Mean nearest-neighbour distance and ionisation energy of films that contain arsenic

Here we have calculated the mean nearest-neighbour distance and ionisation energy for 13 films that contain arsenic, using PBE as the method and the unnamed code as the program, and collected the results in a table.

```
crystal               crystal structure    film  mean nearest-neighbour distance (Å)  ionisation energy (eV)
AlGaIn3As3N2(010)                    Cm   3.9 Å                                2.127                    5.40
AlGa2As2P(11-20)                   P3m1   6.0 Å                                2.416                    5.26
Al4SbAsP2(11-20)                    R3m   6.1 Å                                2.412                    5.12
Al4BiSbAs2(11-20)                   R3m   8.5 Å                                2.534                    4.82
AlInSbAs(11-20)                    P3m1  19.7 Å                                2.575                    4.79
AlIn2As2N(100)                     Imm2   5.8 Å                                2.293                    4.73
GaInSbAs(11-20)                     R3m   8.8 Å                                2.604                    4.73
AlBAs2(11-20)                       R3m  16.7 Å                                2.174                    4.65
Al3In3Sb2AsP3(10-10)               P31m  12.6 Å                                2.506                    4.65
In3Sb2As(010)                      Imm2  13.8 Å                                2.743                    4.58
GaIn4Bi3As2(100)                  I-4m2   4.6 Å                                2.736                    4.26
CeZnAgAs2(11-20)                   P3m1   6.5 Å                                2.619                    3.61
Rb3As(0001)                    P6_3/mmc   5.4 Å                                3.711                    2.02
```

As a rule of thumb for this table, a larger mean nearest-neighbour distance mostly comes with a lower ionisation energy, even if not every pair of crystals follows it. Not every pair follows the trend, however. Al4BiSbAs2(11-20) has a larger mean nearest-neighbour distance than AlBAs2(11-20), with 2.534 Å compared with 2.174 Å, but its ionisation energy of 4.82 eV is higher than the 4.65 eV of AlBAs2(11-20). Averaged over the 8 crystals that contain aluminium, the ionisation energy is 4.93 eV. For all the other crystals, the average is 3.84 eV. Reading down the column, we find that the ionisation energy is highest for AlGaIn3As3N2(010), at 5.40 eV, and lowest for Rb3As(0001), at 2.02 eV.